# Basal-plane thermal expansion coefficient at 300 K, lattice parameter a and density across a set of crystals of space group P-3m1 that contain nitrogen

For this exercise we calculated the basal-plane thermal expansion coefficient at 300 K, lattice parameter a and density of 8 crystals of space group P-3m1 that contain nitrogen with PET-OMAD-S, using UPET, and collected the results in the table.

| crystal | basal-plane thermal expansion coefficient at 300 K (×10⁻⁶/K) | a (Å) | density (g/cm³) |
|---|---|---|---|
| CaMg2N2 | 6.7 | 3.5307 | 3.0 |
| YSc2N3 | 10.6 | 3.2525 | 5.0 |
| Sc2InN3 | 7.0 | 3.2169 | 5.9 |
| SrZn2N2 | 9.6 | 3.5038 | 6.2 |
| TiTaN2 | 7.6 | 2.8980 | 10.6 |
| ZrTaN2 | 13.5 | 2.9946 | 11.0 |
| Hf2TaC2N | 5.5 | 3.1964 | 13.9 |
| HfTaN2 | 12.1 | 2.9825 | 14.4 |

Crystals with a higher density mostly have a smaller lattice parameter a, although this is a tendency rather than a strict rule. Compare Hf2TaC2N with TiTaN2. Although Hf2TaC2N has the higher density of the two (13.9 g/cm³ against 10.6 g/cm³), its lattice parameter a of 3.1964 Å is larger than the 2.8980 Å of TiTaN2. The series TiTaN2 10.6 g/cm³, ZrTaN2 11.0 g/cm³, HfTaN2 14.4 g/cm³ changes only one element, taken from successive rows of the same group, and the density grows every time. Split the table into the 4 crystals that contain tantalum and the rest. The mean density is 12.5 g/cm³ in the first group and 5.0 g/cm³ in the second.